**Calculated product of resistivity and mean free path, elastic constant C33 and elastic constant C12 for crystals that contain silver**

This table contains 18 crystals that contain silver with their product of resistivity and mean free path, elastic constant C33 and elastic constant C12, calculated with PBEsol in the unnamed code. The mean atomic mass listed for each crystal follows directly from its formula.

```
crystal	structure	mean atomic mass (u)	resistivity × mean free path (×10⁻¹⁶ Ω m²)	C33 (GPa)	C12 (GPa)
AgRhRu2	P3m1	103	5.88	390	189.35
AgRhIr2	P3m1	149	5.89	421	180.27
AgIr2W	P4/mmm	169	6.17	337	130.50
Cu2AgIr	P4/mmm	107	7.64	282	56.43
CuAg2Rh	P4/mmm	96	7.78	186	112.29
GaInAg2	P4/mmm	100	8.09	112	70.56
AgMo3	P4/mmm	99	8.52	245	188.92
AgPd	P4/mmm	107	9.19	197	95.56
AlCu2Ag	P-3m1	65	9.25	240	108.16
TiCuAgW	P4mm	101	9.32	221	126.92
AgAuPd2Sn	P3m1	127	10.54	215	121.59
InCuAg2	P-6m2	99	10.94	147	91.16
GaAg2Au	P-6m2	121	11.19	180	104.14
TiCoAg2	P4mm	81	12.12	143	111.07
CuAg2Sn	I-4m2	99	12.31	129	89.85
In2Ag2SnSb	P-4m2	114	12.44	78	68.24
Al3NiAg2	P4/mmm	59	14.01	134	115.92
Cu2AgIr	I-4m2	107	16.26	244	213.29
```

The largest value of elastic constant C33 belongs to AgRhIr2 (421 GPa), the smallest to In2Ag2SnSb (78 GPa). Elastic constant C33 and product of resistivity and mean free path tend to move in opposite directions across the table.

The tendency does not hold for Cu2AgIr (I-4m2) compared with GaInAg2. Although Cu2AgIr (I-4m2) has the higher elastic constant C33 (244 GPa, against 112 GPa for GaInAg2), its product of resistivity and mean free path of 16.26 ×10⁻¹⁶ Ω m² is larger than the 8.09 ×10⁻¹⁶ Ω m² of GaInAg2. For the 3 entries that contain rhodium, the mean elastic constant C33 is 332 GPa. It is 194 GPa for all other entries.